Each of the 11 crystals of space group P-43m in the table was calculated with r2SCAN in VASP 6.6.1, and the columns give the band gap and formation energy that came out.

```
crystal      band gap (eV)  formation energy (eV/atom)
Zr3TiO8              3.892                     -3.6752
Na3LiCl4             5.718                     -1.9959
Rb4MoS4              0.816                     -1.0930
Mg3Ni3P4             0.000                     -0.4699
Li8Ag4Bi3Sb          0.000                     -0.4360
B4P3N                0.733                     -0.3422
Cu3SbS4              0.000                     -0.3212
Mg3Cu3As4            0.000                     -0.2323
Mg3Cu3Sb4            0.000                     -0.0643
Ga4Sb3N              0.000                     -0.0118
Mg3Cd5Si4            0.000                      0.0370
```

The formation energy and the band gap broadly run against each other here. Where the formation energy is higher, the band gap is mostly smaller. An example that breaks the trend is B4P3N, which has a higher formation energy than Mg3Ni3P4 (-0.3422 eV/atom and -0.4699 eV/atom) but a band gap that is larger (0.733 eV and 0.000 eV). Among these crystals, Zr3TiO8 has the lowest formation energy, -3.6752 eV/atom, while Mg3Cd5Si4 has the highest formation energy, 0.0370 eV/atom.